This table lists the elastic constant C12, density and lattice parameter c of 9 crystals of space group R-3, calculated with r2SCAN+D3(BJ) in the unnamed plane-wave code.

\begin{tabular}{lrrr}
\hline
crystal & C12 (GPa) & density (g/cm³) & c (Å) \\
\hline
Al2O3 & 136.5 & 3.8 & 13.3481 \\
MgGeO3 & 147.7 & 5.0 & 13.6899 \\
MgTiO3 & 149.8 & 3.9 & 13.8108 \\
MgSnO3 & 132.3 & 5.7 & 14.0383 \\
Lu2O3 & 115.2 & 9.3 & 15.3564 \\
NaNbO3 & 108.8 & 4.3 & 15.3746 \\
NaTaO3 & 115.6 & 6.6 & 15.4441 \\
CdPSe3 & 30.5 & 5.1 & 20.1908 \\
CdAsSe3 & 28.3 & 5.5 & 20.4113 \\
\hline
\end{tabular}

The highest elastic constant C12 in the table belongs to MgTiO3, at 149.8 GPa, and the lowest elastic constant C12 belongs to CdAsSe3, at 28.3 GPa. On the whole, a higher elastic constant C12 goes along with a smaller lattice parameter c in this table. MgTiO3 doesn't follow this tendency: its elastic constant C12 is higher than that of Al2O3 (149.8 GPa against 136.5 GPa), yet its lattice parameter c is larger (13.8108 Å against 13.3481 Å).